The table below lists the maximum atomic spin moment and band gap of 12 crystals of space group R3 that contain lead. All values were calculated with PBEsol in VASP.

```
crystal     max. spin moment of an atom (μB)  band gap (eV)
MnCo3Ge3Pb                              2.23           0.00
ZrFe2PbO6                               3.66           0.78
MnCo3Si3Pb                              1.56           0.00
MnCo3Sn3Pb                              2.63           0.00
NiPbBi2O6                               1.46           0.30
TiCo2PbO6                               2.33           0.00
MnGa3Co3Pb                              3.12           0.00
Fe2SnPbO6                               3.68           0.36
Fe4Si3Pb                                1.50           0.00
Cu2SiPbO6                               0.63           0.00
HfFe2PbO6                               3.67           0.81
Ti2MnPbO6                               4.38           1.28
```

At the top end, the maximum atomic spin moment of Ti2MnPbO6 was 4.38 μB. At the bottom end was Cu2SiPbO6, with a maximum atomic spin moment of 0.63 μB. Crystals with a larger maximum atomic spin moment tended to have a larger band gap as well. This did not hold for MnCo3Sn3Pb and NiPbBi2O6. The maximum atomic spin moment of MnCo3Sn3Pb was larger, 2.63 μB against 1.46 μB, yet its band gap was smaller, 0.00 eV against 0.30 eV. The series MnCo3Si3Pb 1.56 μB, MnCo3Ge3Pb 2.23 μB, MnCo3Sn3Pb 2.63 μB replaced one element by the member below it in the same group, and each replacement raised the maximum atomic spin moment.

The calculations did not establish whether all of the crystals can be synthesised, and some of them are known only on paper.